# Calculated gap between filled and empty levels and maximum atomic spin moment of point defects in crystals that contain oxygen

This table contains 19 point defects in crystals that contain oxygen. Their gap between filled and empty levels and maximum atomic spin moment were not taken from experiment but calculated with HSE06 in Quantum ESPRESSO. Prior to these calculations, all structures were relaxed with r2SCAN.

<table>
<tr><th>crystal</th><th>crystal structure</th><th>defect</th><th>gap between filled and empty levels (eV)</th><th>max. spin moment of an atom (μB)</th></tr>
<tr><td>MgZn2O3</td><td>Imm2</td><td>25% Mn</td><td>2.0</td><td>4.016</td></tr>
<tr><td>Li3PO4</td><td>Pmn2_1</td><td>8.33% Mn</td><td>1.2</td><td>3.596</td></tr>
<tr><td>CaCu2O2</td><td>I4_1/amd</td><td>25% Co</td><td>2.2</td><td>1.799</td></tr>
<tr><td>TiO2</td><td>P2_1/c</td><td>Ti vacancy, cell of 23 atoms</td><td>1.6</td><td>0.780</td></tr>
<tr><td>LiNbO3</td><td>R3c</td><td>Pt-doped, cell of 70 atoms</td><td>1.5</td><td>0.692</td></tr>
<tr><td>KLaTi2O6</td><td>P4/mmm</td><td>16.7% N</td><td>0.0</td><td>0.685</td></tr>
<tr><td>Sc2TaNbO8</td><td>Immm</td><td>12.5% N</td><td>1.5</td><td>0.634</td></tr>
<tr><td>Li2TiO3</td><td>C2/c</td><td>Li-on-Ti antisite, cell of 36 atoms</td><td>1.2</td><td>0.613</td></tr>
<tr><td>Ta3NbO10</td><td>Cm</td><td>10% N</td><td>2.6</td><td>0.603</td></tr>
<tr><td>LaVO4</td><td>I4_1/amd</td><td>12.5% N</td><td>2.0</td><td>0.576</td></tr>
<tr><td>ZnO</td><td>rock salt</td><td>25% N</td><td>0.0</td><td>0.552</td></tr>
<tr><td>MgSiP2O8</td><td>Amm2</td><td>P vacancy (site 2 of 2), cell of 23 atoms</td><td>2.3</td><td>0.540</td></tr>
<tr><td>Ba3MgNb2O9</td><td>P-3m1</td><td>Ba vacancy (site 1 of 2), cell of 29 atoms</td><td>0.0</td><td>0.454</td></tr>
<tr><td>Ca3WO6</td><td>P2_1/c</td><td>8.33% Cl</td><td>1.2</td><td>0.400</td></tr>
<tr><td>TiZn2O4</td><td>P4_322</td><td>H interstitial, cell of 29 atoms</td><td>1.4</td><td>0.371</td></tr>
<tr><td>Sr3P2O8</td><td>R-3m</td><td>P vacancy, cell of 51 atoms</td><td>3.1</td><td>0.255</td></tr>
<tr><td>RbSO2F</td><td>P2_1/m</td><td>12.5% H</td><td>2.7</td><td>0.217</td></tr>
<tr><td>Li3TaO4</td><td>I-43m</td><td>Zn-doped, cell of 32 atoms</td><td>1.1</td><td>0.198</td></tr>
<tr><td>Ba5Ta4O15</td><td>P-3m1</td><td>Cs-doped, cell of 24 atoms</td><td>0.0</td><td>0.133</td></tr>
</table>

No clear relation between the maximum atomic spin moment and the gap between filled and empty levels is seen in this table. A similar maximum atomic spin moment does not imply a similar gap between filled and empty levels, as seen for the Li-on-Ti antisite in Li2TiO3 (0.613 μB, 1.2 eV) and Ta3NbO10 with 10% N (0.603 μB, 2.6 eV).